These 8 sheets that contain hydrogen are listed with their band gap, energy above the bulk, ionisation energy and layer spacing, which we calculated with PBE+D3(BJ) in Quantum ESPRESSO.

```
crystal        form  band gap (eV)  energy above the bulk (J/m²)  ionisation energy (eV)  layer spacing (Å)
H3OF       2 layers            7.0                          0.16                   8.909               3.23
Na2SnH6O6  2 layers            3.7                          0.53                   5.771               4.56
HC         4 layers            3.5                          0.23                   4.767               4.58
MgH2O2     2 layers            3.3                          0.62                   4.483               4.62
CaH2O2     4 layers            3.7                          0.52                   4.799               4.76
MgAl2H8    3 layers            4.5                          0.38                   7.744               5.74
AlHO2      3 layers            4.5                          1.12                   5.723               5.97
LiPH2O2    2 layers            5.3                          0.23                   6.258               6.02
```

A higher ionisation energy usually comes with a larger band gap here, with some exceptions. The trend fails for Na2SnH6O6 and AlHO2. Na2SnH6O6 leads in ionisation energy, 5.771 eV to 5.723 eV, and yet its band gap of 3.7 eV is smaller than the 4.5 eV of AlHO2. Looking at ionisation energy, the range runs from 4.483 eV for MgH2O2 up to 8.909 eV for H3OF.